### Table of distance to the site's neighbours and substitution energy for point defects in crystals that contain antimony

In this round I calculated distance to the site's neighbours and substitution energy for 10 point defects in crystals that contain antimony using VASP 6.6.1 with PBEsol, and I list the values here.

```
crystal	crystal structure	defect	mean distance to neighbours (Å)	substitution energy (eV)
AlInSbP	P-4m2	Si-doped, cell of 32 atoms	2.47	1.55
MnCuSb	I-4m2	Cd-doped, cell of 24 atoms	2.61	0.82
AlInSbAs	R3m	Se-doped, cell of 28 atoms	2.70	0.17
AlGaSbP	R3m	Sn-doped, cell of 28 atoms	2.73	0.99
Al4GaSb5	Imm2	Hg-doped, cell of 30 atoms	2.75	0.78
GeBiSbSe4	–	Sn-doped, sheet, cell of 28 atoms	2.92	-0.37
Sb	R-3m	Sn-doped, cell of 32 atoms	3.09	-0.15
Sb4Te3Se3	P-1	I-doped, cell of 30 atoms	3.17	0.05
Na2Mg2SbAs	Pmma	Te-doped, cell of 24 atoms	3.19	0.10
Bi2Sb2Te3Se3	–	Br-doped, sheet, cell of 20 atoms	3.21	-0.37
```

Among the crystals that contain aluminium, 4 in all, the substitution energy averages 0.87 eV, against 0.01 eV for the others. I see a general tendency for a higher substitution energy to go with a smaller distance to the site's neighbours. The trend fails for Te-doped Na2Mg2SbAs and Sn-doped GeBiSbSe4. Te-doped Na2Mg2SbAs leads in substitution energy, 0.10 eV to −0.37 eV, and yet its distance to the site's neighbours of 3.19 Å is larger than the 2.92 Å of Sn-doped GeBiSbSe4. For the defects, which are neutral, I give energies for atoms exchanged with the pure elements.